Crystals of space group R-3m and their calculated effective electron mass, c-axis lattice thermal conductivity at 300 K and elastic constant C33

For 8 crystals of space group R-3m, the effective electron mass, c-axis lattice thermal conductivity at 300 K and elastic constant C33 given here were obtained from PBEsol calculations carried out with Quantum ESPRESSO 7.5.

| crystal | electron mass (mₑ) | c-axis lattice thermal conductivity at 300 K (W/(m K)) | C33 (GPa) |
|---|---|---|---|
| AlCuO2 | 0.7 | 71.91 | 583.36 |
| YCuO2 | 0.6 | 18.03 | 288.62 |
| MgZnO2 | 0.3 | 9.04 | 318.36 |
| NaRhO2 | 0.8 | 7.76 | 162.71 |
| NaScO2 | 1.1 | 5.93 | 177.61 |
| NaTlO2 | 0.2 | 3.63 | 115.90 |
| MgPbSe2 | 0.2 | 1.89 | 96.67 |
| RbLaSe2 | 0.6 | 1.47 | 52.57 |

Of all the crystals in the table, AlCuO2 shows the highest elastic constant C33 (583.36 GPa) and RbLaSe2 the lowest (52.57 GPa). In general, a higher elastic constant C33 goes along with a higher c-axis lattice thermal conductivity at 300 K in this set. This is not without exceptions. MgZnO2, whose elastic constant C33 of 318.36 GPa is higher than that of YCuO2 (288.62 GPa), has a c-axis lattice thermal conductivity at 300 K of 9.04 W/(m K), which is lower than the 18.03 W/(m K) of YCuO2.